We consider 15 films that contain nitrogen. Their ionisation energy, electron affinity and minimum direct gap were calculated with VASP at the HSE06 level and are listed below. Structural relaxation was carried out beforehand, with PBE.

\begin{tabular}{lrrrrr}
\hline
crystal & crystal structure & film & ionisation energy (eV) & electron affinity (eV) & minimum direct gap (eV) \\
\hline
BeSiN2(110) & I-42d & 10.1 Å & 7.022 & 3.296 & 3.946 \\
AlGa2N3(11-20) & P3m1 & 9.5 Å & 6.483 & 3.519 & 3.026 \\
SiGeN2O(010) & Cm & 7.5 Å & 7.378 & 4.477 & 2.958 \\
TiHgN2(11-20) & P3m1 & 3.4 Å & 5.084 & 2.403 & 2.807 \\
GaN(001) & rock salt & 8.5 Å & 5.279 & 3.994 & 2.740 \\
YAl3N4(11-20) & P3m1 & 4.9 Å & 4.954 & 2.375 & 2.599 \\
B2PN(11-20) & P3m1 & 7.2 Å & 5.337 & 3.447 & 2.085 \\
Sc3Al2InN6(11-20) & – & 9 Å, In at the surface & 4.330 & 2.889 & 1.544 \\
Ca2HN(11-20) & P-3m1 & 7.0 Å & 2.847 & 1.432 & 1.513 \\
ScN(110) & rock salt & 16.0 Å & 3.796 & 2.792 & 1.461 \\
SrMg2N2(11-20) & P-3m1 & 3.6 Å & 3.608 & 2.337 & 1.270 \\
InN(10-10) & wurtzite & 9.3 Å & 5.705 & 4.715 & 0.990 \\
InBPN(11-20) & R3m & 10.2 Å & 5.131 & 4.172 & 0.973 \\
Sc4Al3Ga2N9(10-10) & – & 8 Å, Ga at the surface & 5.792 & 4.882 & 0.972 \\
BaSrMg4N4(110) & – & 11 Å, Sr at the surface & 3.459 & 3.001 & 0.485 \\
\hline
\end{tabular}

The electron affinity ranges from 1.432 eV for Ca2HN(11-20) to 4.882 eV for Sc4Al3Ga2N9(10-10). In general, a larger electron affinity goes together with a higher ionisation energy. An exception is InBPN(11-20). Its electron affinity of 4.172 eV exceeds the 3.296 eV of BeSiN2(110), but its ionisation energy, 5.131 eV, is lower than that of BeSiN2(110), 7.022 eV. Comparing BaSrMg4N4(110) with YAl3N4(11-20) yields one more exception: the electron affinity is larger for BaSrMg4N4(110) (3.001 eV) than for YAl3N4(11-20) (2.375 eV), but the ionisation energy of BaSrMg4N4(110) (3.459 eV) is lower than that of YAl3N4(11-20) (4.954 eV). A mean electron affinity of 4.132 eV is found for the 3 crystals that contain gallium, compared with 3.111 eV for the rest.